The distance to the site's neighbours, change in volume per atom and maximum gap near the Fermi level of 9 point defects in crystals that contain silicon are given below. Each value is a calculated result. The calculations used HISS in the unnamed plane-wave code.

```
crystal	crystal structure	defect	mean distance to neighbours (Å)	change in volume (%)	max. gap near the Fermi level (eV)
WSi2	P6_222	16.7% Sn	2.70	7.7	0.26
TiFe4Si3	P4/mmm	Sn-doped, cell of 32 atoms	2.44	2.8	1.62
SiO2	rutile	6.25% Se	1.94	2.7	5.66
SiC	P6_3mc	W-doped, cell of 32 atoms	2.02	2.7	1.31
CdSiSnO5	C2/c	Ga-doped, cell of 32 atoms	1.82	1.8	2.77
Y2Si2O7	P2_1/m	Ga-doped, cell of 44 atoms	1.80	1.7	5.29
Si3N4	P6_3/m	Au-doped, cell of 42 atoms	2.01	1.7	3.22
CdSiP2	I-42d	10% Zn	2.42	-1.0	2.28
In2Si2O7	C2/m	Ga-doped, cell of 44 atoms	2.01	-1.9	6.00
```

Crystals with a larger maximum gap near the Fermi level mostly have a smaller distance to the site's neighbours. This is a tendency, not a strict rule. Compare Ga-doped In2Si2O7 with Ga-doped CdSiSnO5. The maximum gap near the Fermi level is larger for Ga-doped In2Si2O7, at 6.00 eV against 2.77 eV. The distance to the site's neighbours of Ga-doped In2Si2O7, 2.01 Å, is nevertheless larger than that of Ga-doped CdSiSnO5, 1.82 Å.